# Films with (11-20) faces: surface energy and mean nearest-neighbour distance

Listed below are the surface energy and mean nearest-neighbour distance of 16 films with (11-20) faces. All values were calculated with PET-OMat-S using UPET.

| crystal | crystal structure | film | surface energy (J/m²) | mean nearest-neighbour distance (Å) |
|---|---|---|---|---|
| Li(11-20) | R-3m | 4.6 Å | 0.475 | 2.9533 |
| Ti(11-20) | hcp | 10.3 Å | 1.829 | 2.8016 |
| TaAl(11-20) | WC type | 7.3 Å | 1.901 | 2.7755 |
| InPdSn2(11-20) | P-3m1 | 4.5 Å | 0.509 | 2.7279 |
| Mg2Zn2HgTe5(11-20) | R3m | 9.0 Å | 0.207 | 2.7021 |
| MgZnTe2(11-20) | P3m1 | 11.0 Å | 0.222 | 2.6824 |
| NaSnP(11-20) | P6_3mc | 5.9 Å | 0.509 | 2.6595 |
| LiGaTe2(11-20) | R3m | 8.7 Å | 0.152 | 2.5991 |
| BaHfCCl(11-20) | R3m | 3.6 Å | 0.522 | 2.3530 |
| HfTiCo2Sb2(11-20) | R3m | 4.2 Å | 1.573 | 2.3479 |
| In2CS(11-20) | R3m | 9.6 Å | 0.703 | 2.2684 |
| GaBAs2(11-20) | P3m1 | 7.4 Å | 0.321 | 2.1932 |
| GePb3C2(11-20) | P3m1 | 6.0 Å | −0.218 | 2.1882 |
| TaNbC2(11-20) | P-6m2 | 7.6 Å | 2.267 | 2.1484 |
| Si2GeC(11-20) | P6_3mc | 5.1 Å | 0.578 | 2.0004 |
| Al4C3(11-20) | R-3m | 8.3 Å | 1.861 | 1.9643 |

The mean nearest-neighbour distance and the surface energy do not appear to be related in any clear way here. BaHfCCl(11-20) and HfTiCo2Sb2(11-20) have nearly the same mean nearest-neighbour distance (2.3530 Å and 2.3479 Å), but their surface energy differs clearly (0.522 J/m² and 1.573 J/m²). The largest mean nearest-neighbour distance in the table is found for Li(11-20) (2.9533 Å), the smallest for Al4C3(11-20) (1.9643 Å).